Below, the table shows the electron affinity, ionisation energy and band gap of 10 films with (110) faces, as we calculate them with HSE06@PBE in GPAW. The crystal structures come from an earlier relaxation with PBEsol.

```
crystal	crystal structure	film	electron affinity (eV)	ionisation energy (eV)	band gap (eV)
ZnO(110)	zinc blende	6.4 Å	4.503	7.512	3.01
AlSb(110)	zinc blende	13.1 Å	3.971	5.134	1.16
GaP(110)	zinc blende	11.5 Å	3.970	5.750	1.78
InP(110)	–	8 Å, P at the surface	3.683	5.614	1.93
Pb2SeS(110)	P4/mmm	9.0 Å	3.534	4.553	1.02
ZnS(110)	zinc blende	11.4 Å	3.274	6.866	3.59
ZnCd2Te3(110)	Cmc2_1	4.4 Å	2.940	6.115	3.17
HfO2(110)	I4_1/amd	4.2 Å	2.065	6.568	4.50
Rb2IBr(110)	P4/mmm	17.7 Å	1.418	6.432	5.01
C(110)	diamond	3.8 Å, H-capped	0.915	4.499	3.58
```

Most crystals follow one pattern here: the larger the electron affinity, the smaller the band gap. The trend breaks for ZnO(110) and Pb2SeS(110). Although the electron affinity of ZnO(110) is larger (4.503 eV, compared with 3.534 eV for Pb2SeS(110)), the band gap of ZnO(110) is larger (3.01 eV, compared with 1.02 eV). The largest electron affinity we find is that of ZnO(110), 4.503 eV, and the smallest electron affinity is that of C(110), 0.915 eV.